Results for crystals that contain bromine: band gaps

We calculated the band gaps of 9 crystals that contain bromine with MS2 in VASP and give the results in the table. All structures used here come from an earlier relaxation with PBE+D3(BJ). Unlike the other columns, the mean atomic mass comes from the formula, not from the calculations.

```
crystal,band gap (eV),mean atomic mass (u)
SbSeBr (Pnma),1.381,94
LiLaBr4 (R-3m),2.321,78
InBrO (Pmmn),2.426,70
Ti2BrN2Cl (Pmm2),0.953,40
InSeBr (Pnma),1.496,91
LiAsBr4 (R-3m),0.000,67
BiSeBr (Pnma),1.684,123
TaPtAs2Br2 (Pm),0.000,114
K2CaH2Br2 (P4/mmm),4.070,40
```

Knowing the mean atomic mass of a crystal in this set says little about its band gap.